Computed mean nearest-neighbour distance and formation energy across crystals of space group P-4m2

Here we compare mean nearest-neighbour distance and formation energy for 7 crystals of space group P-4m2. The values come from calculations with vdW-DF-cx, run in VASP.

```
crystal      mean nearest-neighbour distance (Å)  formation energy (eV/atom)
MnFe2Co2Ni7                               2.4490                     -0.0543
Fe2Co3Ni3                                 2.4518                     -0.0387
CrFe2Co2Ni7                               2.4550                     -0.0236
Co3Ni3CuPt                                2.4783                      0.0167
MnCo3Ni3Pt                                2.4863                      0.0023
Fe2Ni3Au3                                 2.6068                      0.1093
Sn2PbP2                                   2.8147                      0.0747
```

Sn2PbP2 has the largest mean nearest-neighbour distance in the table, at 2.8147 Å. MnFe2Co2Ni7 has the smallest mean nearest-neighbour distance, at 2.4490 Å. In most cases, the mean nearest-neighbour distance is larger when the formation energy is higher. This is a tendency, not a law. Co3Ni3CuPt goes against this. Its formation energy is higher than that of MnCo3Ni3Pt, 0.0167 eV/atom against 0.0023 eV/atom. Yet its mean nearest-neighbour distance is smaller: 2.4783 Å against 2.4863 Å.